## Table of density, mean nearest-neighbour distance and minimum direct gap for crystals that contain bismuth

Listed below are the calculated density, mean nearest-neighbour distance and minimum direct gap of 8 crystals that contain bismuth. The calculations were done with optB88-vdW in VASP.

| crystal | density (g/cm³) | mean nearest-neighbour distance (Å) | minimum direct gap (eV) |
|---|---|---|---|
| GeBi2Te4 (R-3m) | 7.11 | 3.0700 | 0.587 |
| Bi2S3 (R-3m) | 6.43 | 2.8050 | 0.624 |
| Ge2BiSbS5 (P3m1) | 5.01 | 2.7295 | 0.618 |
| ZnBiAsSe (R3m) | 5.94 | 2.5755 | 0.641 |
| BiSeS (C2/m) | 6.73 | 2.5664 | 0.896 |
| Sr2ScBiO6 (R-3) | 6.17 | 2.1854 | 1.942 |
| Ca2ScBiO6 (R-3) | 5.30 | 2.1488 | 2.282 |
| Li2NbBiO6 (R3) | 5.71 | 2.0286 | 1.475 |

In most cases, a larger mean nearest-neighbour distance goes together with a smaller minimum direct gap. Bi2S3 is an exception to this trend: its mean nearest-neighbour distance is larger than that of Ge2BiSbS5 (2.8050 Å against 2.7295 Å), yet its minimum direct gap is larger (0.624 eV against 0.618 eV). The minimum direct gap is largest for Ca2ScBiO6 (2.282 eV) and smallest for GeBi2Te4 (0.587 eV).